# Table of maximum shift of a host atom and defect formation energy for aluminium interstitials

The table lists maximum shift of a host atom and defect formation energy for 14 aluminium interstitials, calculated with PBEsol in GPAW.

```
crystal   crystal structure                                                                       defect  max. shift of a host atom (Å)  defect formation energy (eV)
GaAlAs2                P3m1  Al interstitial, −0.8% biaxial strain in the (0001) plane, cell of 37 atoms                          2.521                           1.9
AlCuSe2               I-42d                                            Al interstitial, cell of 33 atoms                          2.270                           2.8
BaAl4                I4/mmm                                            Al interstitial, cell of 26 atoms                          2.254                           3.0
AlAs                   Pa-3                                            Al interstitial, cell of 33 atoms                          1.692                           2.4
Al                      hcp                                            Al interstitial, cell of 49 atoms                          1.378                           2.7
Al2S3                  R-3c                                            Al interstitial, cell of 31 atoms                          0.385                           3.0
Al4GaAs5               Imm2                                            Al interstitial, cell of 31 atoms                          0.374                           3.1
Al2GaAs3               Imm2                                            Al interstitial, cell of 31 atoms                          0.330                           3.0
AlF3                   R-3c                                            Al interstitial, cell of 33 atoms                          0.284                          20.9
Al3AsP2                C222                                            Al interstitial, cell of 25 atoms                          0.234                           3.2
VAlC2                   R3m                                            Al interstitial, cell of 29 atoms                          0.207                           0.3
AlGaF6               P4/mmm                                            Al interstitial, cell of 33 atoms                          0.179                           3.7
Al3SbAs2               P3m1                                            Al interstitial, cell of 25 atoms                          0.160                           2.3
AlInAs2               P-4m2   Al interstitial, +2.4% biaxial strain in the (001) plane, cell of 33 atoms                          0.123                           2.7
```

In this table, the defect formation energy and the maximum shift of a host atom are not related in any clear way. For the maximum shift of a host atom, the two ends of the table are the Al interstitial in AlInAs2 at 0.123 Å and the Al interstitial in GaAlAs2 at 2.521 Å. We treat the defects as neutral, with energies for atoms exchanged with the pure elements.